**Fermi velocity and density of states near the Fermi level for a set of crystals with the Heusler structure**

This table contains 7 crystals with the Heusler structure. Their Fermi velocity and density of states near the Fermi level were computed with LDA (VWN)+SOC in FLEUR. Relaxation of the crystal structures had been carried out with PBEsol before these calculations. The mean atomic mass follows from the composition and is therefore not a calculated result.

```
crystal,mean Fermi velocity (×10⁵ m/s),mean atomic mass (u),DOS within 0.2 eV of the Fermi level (states/eV per atom)
ScInAg2,6.1,94,0.39
ZrInCu2,6.8,83,0.33
ScGaAg2,6.4,83,0.37
ZrInNi2,3.4,81,0.80
ScAlAg2,6.0,72,0.41
MgScAg2,4.9,71,0.68
TiNi2Sn,3.1,71,0.65
```

As a rule, crystals whose density of states near the Fermi level is higher have a lower Fermi velocity. The tendency is not followed by ZrInNi2 and TiNi2Sn. Although the density of states near the Fermi level of ZrInNi2 is higher (0.80 states/eV per atom against 0.65 states/eV per atom), its Fermi velocity is higher than that of TiNi2Sn (3.4 ×10⁵ m/s against 3.1 ×10⁵ m/s). No steady trend in the Fermi velocity is seen along the series ScAlAg2 6.0 ×10⁵ m/s, ScGaAg2 6.4 ×10⁵ m/s, ScInAg2 6.1 ×10⁵ m/s, in which a single element moves down its group. A mean Fermi velocity of 5.8 ×10⁵ m/s is found for the 4 crystals that contain scandium. The others average 4.4 ×10⁵ m/s.